### Bulk modulus and Young's modulus of crystals that contain germanium

The table below collects the bulk modulus and Young's modulus for 13 crystals that contain germanium, computed with MACE-MPA-0 in MACE. Mean atomic mass is different: there is no calculation behind it, just the chemical formula.

| crystal | structure | mean atomic mass (u) | bulk modulus (GPa) | Young's modulus (GPa) |
|---|---|---|---|---|
| TiGeN2O | Cc | 32.90 | 59.3 | 82.22 |
| Zn4Si2GeSnO12 | R3 | 35.05 | 154.9 | 83.62 |
| Si2GeC | Pmn2_1 | 35.20 | 123.7 | 128.32 |
| Si4Ge5C3 | Cm | 42.63 | 101.8 | 112.95 |
| BaZrAl4Si3Ge | Pm | 49.34 | 70.0 | 86.42 |
| Si4Ge2PbC3 | P3m1 | 50.08 | 73.8 | 81.75 |
| LiNi3Cu3Ge | Amm2 | 55.79 | 126.2 | 114.39 |
| Ge7C | Amm2 | 65.05 | 71.0 | 81.86 |
| TiV2WGe8 | C222 | 76.22 | 152.3 | 251.06 |
| NbGe2 | Fddd | 79.39 | 180.6 | 276.58 |
| W5Si6Ge4 | Cm | 91.88 | 248.8 | 413.61 |
| HfTaSi2Ge2 | C2 | 93.48 | 171.9 | 263.25 |
| TiTaGe2 | P4/mmm | 93.52 | 152.2 | 167.13 |

Nothing in the table has a bulk modulus above that of W5Si6Ge4, 248.8 GPa, or below that of TiGeN2O, 59.3 GPa. There's a trend here: go to a higher bulk modulus and the Young's modulus tends to be higher too. Take Zn4Si2GeSnO12 and Si2GeC, though. The bulk modulus of Zn4Si2GeSnO12 is higher, 154.9 GPa to 123.7 GPa, but its Young's modulus, at 83.62 GPa, is lower than the 128.32 GPa of Si2GeC.